We start from 10 films with (010) faces. For each of them the table gives the ionisation energy, electron affinity and band gap, calculated at the HSE06 level with the unnamed plane-wave code. We did not relax the structures again, since they had already been relaxed with PBEsol.

| crystal | crystal structure | film | ionisation energy (eV) | electron affinity (eV) | band gap (eV) |
|---|---|---|---|---|---|
| ScIn2Cu3O6(010) | C2/m | 4.9 Å | 4.980 | 3.27 | 1.7 |
| Nb2Te3(010) | C2/m | 3.6 Å | 5.046 | 4.41 | 0.6 |
| MgZnO2(010) | C2/m | 6.0 Å | 5.730 | 3.16 | 2.6 |
| Hg3SeS2(010) | Cm | 19.0 Å | 5.844 | 5.03 | 0.8 |
| TiSiN2O(010) | Cc | 11.6 Å | 5.945 | 2.88 | 3.1 |
| MgCd3Ge4N8(010) | – | 14 Å, Mg at the surface | 6.248 | 3.93 | 2.3 |
| Cd4Se3S(010) | Cm | 10.6 Å | 6.401 | 3.98 | 2.4 |
| CdGeN2(010) | – | 14 Å, Cd at the surface | 6.471 | 4.29 | 2.2 |
| PbO2(010) | – | 15 Å, O at the surface | 8.533 | 7.50 | 1.0 |
| TiO2(010) | Pnma | 7.5 Å | 8.821 | 3.86 | 5.0 |

The electron affinity ranges from 2.88 eV for TiSiN2O(010) to 7.50 eV for PbO2(010). Compare the band gap with the electron affinity: where the first is larger, the second is usually smaller. Cd4Se3S(010) and ScIn2Cu3O6(010) go against this. The band gap is larger for Cd4Se3S(010) (2.4 eV) than for ScIn2Cu3O6(010) (1.7 eV), whereas the electron affinity of Cd4Se3S(010), 3.98 eV, is larger than that of ScIn2Cu3O6(010), 3.27 eV. One more exception: the band gap is larger for PbO2(010) (1.0 eV) than for Nb2Te3(010) (0.6 eV), but the electron affinity of PbO2(010), 7.50 eV, is larger than the 4.41 eV found for Nb2Te3(010).